The table lists the density of states near the Fermi level, distance to the site's neighbours and change in volume per atom of 9 cadmium-doped crystals, calculated with PBE in VASP 6.6.1.

```
crystal     crystal structure                                                               defect  DOS within 0.4 eV of the Fermi level (states/eV per atom)  mean distance to neighbours (Å)  change in volume (%)
La2Mg17              P6_3/mmc                                           Cd-doped, cell of 38 atoms                                                      0.461                            3.228                -0.451
Au                        hcp                                           Cd-doped, cell of 36 atoms                                                      0.289                            2.951                 0.367
MgAg                   P4/mmm  Cd-doped, +1.5% biaxial strain in the (001) plane, cell of 32 atoms                                                      0.316                            3.125                 0.516
Pt                        fcc                                           Cd-doped, cell of 27 atoms                                                      1.364                            2.819                 0.722
AlIr                     P3m1   Cd-doped, −3% biaxial strain in the (0001) plane, cell of 32 atoms                                                      0.554                            2.750                 1.152
SrAl2Si2                P-3m1                                           Cd-doped, cell of 30 atoms                                                      0.177                            2.677                 1.189
AlNi                     R-3m                                           Cd-doped, cell of 32 atoms                                                      0.522                            2.703                 1.764
Ti6Al16Pt7              Fm-3m                                           Cd-doped, cell of 29 atoms                                                      0.354                            2.852                 1.782
MnZn                CsCl type                                           Cd-doped, cell of 32 atoms                                                      0.609                            2.718                 1.877
```

Crystals with a larger distance to the site's neighbours mostly have a smaller change in volume per atom. Cd-doped Ti6Al16Pt7 and Cd-doped AlIr go against this. Cd-doped Ti6Al16Pt7 has the larger distance to the site's neighbours (2.852 Å against 2.750 Å), yet its change in volume per atom is larger: 1.782 % against 1.152 %.

Mean change in volume per atom: 1.472 % for the 4 crystals that contain aluminium, 0.606 % for the rest. The largest change in volume per atom belongs to Cd-doped MnZn, at 1.877 %. The smallest belongs to Cd-doped La2Mg17, at -0.451 %.